We calculated the effective hole mass and band gap of 6 crystals that contain silicon with LDA, using GPAW. The table collects the results. The geometries come from an earlier relaxation with PBE+D3(BJ), not from the method used for the values. Mean atomic mass comes straight from the formula, not from the calculations.

```
crystal    structure  hole mass (mₑ)  band gap (eV)  mean atomic mass (u)
SiGe5AsP5         Cm             0.3            0.3                    52
SiSnS4          P2/m             0.6            0.4                    46
SiPCl           Ima2             1.0            1.3                    32
SiS2          P2_1/c             1.3            2.7                    31
SiGeCO2       C222_1             1.0            2.0                    29
Si3As2O9      P6_3/m             3.1            4.6                    27
```

Crystals with a larger effective hole mass mostly have a larger band gap too.